## Table of mean nearest-neighbour distance, Young's modulus and elastic constant C13 for crystals that contain strontium

For 9 crystals that contain strontium, the table gives the mean nearest-neighbour distance, Young's modulus and elastic constant C13 as calculated with PET-MAD-S 1.6 in UPET 0.3.1.

```
crystal,structure,mean nearest-neighbour distance (Å),Young's modulus (GPa),C13 (GPa)
SrZrZn6Ge3,P-6,2.578,112.8,50.1
SrHg2,P6/mmm,3.114,38.9,17.0
BaSr4Al9,R-3m,2.981,79.7,22.9
Sr4CdHgGe2,R-3m,3.376,60.2,16.9
SrSiN2,P4/nmm,1.977,218.2,58.6
Sr2VGaO6,P4/mmm,2.035,268.6,108.9
SrMg2Bi2,P-3m1,3.052,55.2,17.4
Sr3Sc2S6,I4/mmm,2.580,57.3,28.7
SrHfBr2,P-3m1,2.961,68.1,8.0
```

With 3.376 Å, Sr4CdHgGe2 has the largest mean nearest-neighbour distance of all, while the mean nearest-neighbour distance of SrSiN2, 1.977 Å, is the smallest in the table. As a tendency, the elastic constant C13 is lower in those crystals whose mean nearest-neighbour distance is larger. Compare SrHg2 and SrHfBr2: the first has the larger mean nearest-neighbour distance, 3.114 Å against 2.961 Å, but its elastic constant C13 is higher, 17.0 GPa against 8.0 GPa.

Whether every one of these crystals can actually be made is not settled by such calculations. Some are known only on paper.